# Table of crystals that contain aluminium with minimum optical phonon frequency, longitudinal speed of sound and elastic constant C11

The numbers below are calculated, not measured: minimum optical phonon frequency, longitudinal speed of sound and elastic constant C11 for 15 crystals that contain aluminium, obtained with SevenNet-l3i5 in SevenNet.

| crystal | min. optical phonon at Γ (cm⁻¹) | longitudinal speed of sound (km/s) | C11 (GPa) |
|---|---|---|---|
| Hf2NbAlN4 (I-4m2) | 68 | 6.2 | 462.48 |
| AlInS3 (R32) | 74 | 5.6 | 133.09 |
| Mn6AlSi (Pm-3) | 122 | 6.8 | 442.54 |
| TiAlBi2O6 (R3) | 58 | 4.4 | 180.82 |
| V6AlIn (Pm-3) | 109 | 5.3 | 160.62 |
| AlCoAg (R3m) | 74 | 5.1 | 168.35 |
| Ta2Al3Ni (P6_3/mmc) | 77 | 5.2 | 248.85 |
| Y6Al2O (Fm-3m) | −75 | 4.3 | 71.77 |
| Al5Ni2 (P6_3/mmc) | 80 | 6.2 | 146.22 |
| Al2RuBiO6 (R3) | 121 | 6.0 | 302.00 |
| LuAl3O6 (R3) | 159 | 7.4 | 362.24 |
| YAlO3 (R3) | 158 | 7.1 | 261.94 |
| YAl2GaO6 (R3) | 168 | 7.5 | 322.78 |
| Al2CuSe4 (spinel) | 77 | 4.5 | 86.02 |
| AlInCu3O6 (R3m) | 26 | 5.6 | 185.27 |

In this set, YAl2GaO6 has the highest minimum optical phonon frequency, 168 cm⁻¹, and Y6Al2O the lowest, −75 cm⁻¹. There is a general tendency for the minimum optical phonon frequency to be higher when the longitudinal speed of sound is higher, but it is a tendency, not a strict rule. Hf2NbAlN4 and V6AlIn go against the trend. The longitudinal speed of sound is higher for Hf2NbAlN4 (6.2 km/s versus 5.3 km/s), but the minimum optical phonon frequency of Hf2NbAlN4 (68 cm⁻¹) is lower than that of V6AlIn (109 cm⁻¹). A quick word on the table: negative phonon frequencies are really imaginary frequencies, written with a minus sign by convention. Any such mode means that the structure isn't stable in this form.